# Computed lattice parameter a, shear modulus and Grüneisen parameter of selected crystals of the CsCl type

Listed here are the lattice parameter a, shear modulus and Grüneisen parameter of 15 crystals of the CsCl type, as obtained from PET-OMAD-S calculations run in UPET 0.3.1.

| crystal | a (Å) | shear modulus (GPa) | Grüneisen parameter at 300 K |
|---|---|---|---|
| BaZn | 4.00 | 15.4 | 1.238 |
| BaCd | 4.15 | 13.1 | 1.284 |
| SrMg | 4.12 | 11.8 | 1.347 |
| YCu | 3.42 | 33.7 | 1.554 |
| BaHg | 4.10 | 14.1 | 1.625 |
| CaHg | 3.72 | 22.1 | 1.774 |
| VCr | 2.88 | 36.7 | 1.786 |
| TiRu | 3.04 | 103.1 | 1.793 |
| TiOs | 3.06 | 119.2 | 1.853 |
| MgTl | 3.61 | 10.4 | 1.911 |
| AlRh | 2.97 | 99.1 | 1.919 |
| TaW | 3.21 | 59.1 | 1.962 |
| LiAg | 3.11 | 14.5 | 1.992 |
| FeSi | 2.73 | 125.2 | 2.100 |
| CuPd | 2.96 | 47.6 | 2.345 |

- Crystals with a larger Grüneisen parameter mostly have a smaller lattice parameter a.
- One exception is TaW. Its Grüneisen parameter is larger than that of VCr (1.962 against 1.786), and still its lattice parameter a, at 3.21 Å, is larger than that of VCr, at 2.88 Å.
- The Grüneisen parameter rises throughout the series BaZn 1.238, BaCd 1.284, BaHg 1.625, in which one element is taken from one row further down the same group each time.